**The volumes per atom of crystals that contain molybdenum**

For 15 crystals that contain molybdenum we tabulate the volumes per atom. These are computed results, obtained with r2SCAN+rVV10 using VASP. The mean atomic mass in the table is not a calculated result. It follows directly from the chemical formula.

```
crystal	mean atomic mass (u)	volume per atom (Å³)
Ti2VMoSi8 (C222)	38.94	13.37
Al2Mo (I4/mmm)	49.97	15.10
W2MoO9 (P-3m1)	50.64	13.69
ReWMoO9 (P3m1)	50.83	13.54
MoB (Cmcm)	53.38	10.28
Mo2PS2 (R-3m)	57.40	16.58
NbWMoS6 (Cm)	62.78	18.42
ReWMoS6 (Cm)	73.15	17.99
Ti2MoSn2Se10 (C2)	81.25	23.69
MoTeS (R3m)	85.20	21.33
Nb2WMoSe8 (Imm2)	91.45	21.51
TiMoTe2Se2 (P3m1)	92.83	24.07
NbMo2Te4Se2 (P3m1)	105.91	25.23
HfMoTeSe3 (P3m1)	106.49	23.91
PtMo3 (Pm-3n)	120.73	15.45
```

For the volume per atom, the extremes are NbMo2Te4Se2 (25.23 Å³) and MoB (10.28 Å³), the former being the largest and the latter the smallest. The mean atomic mass and the volume per atom tend to rise together: a higher mean atomic mass mostly goes with a larger volume per atom. One case running against this is PtMo3, whose mean atomic mass (120.73 u) exceeds that of Ti2MoSn2Se10 (81.25 u) while its volume per atom (15.45 Å³) is smaller than that of Ti2MoSn2Se10 (23.69 Å³). Averaged over the 5 crystals that contain selenium, the volume per atom is 23.68 Å³. For the remaining crystals it is 15.57 Å³.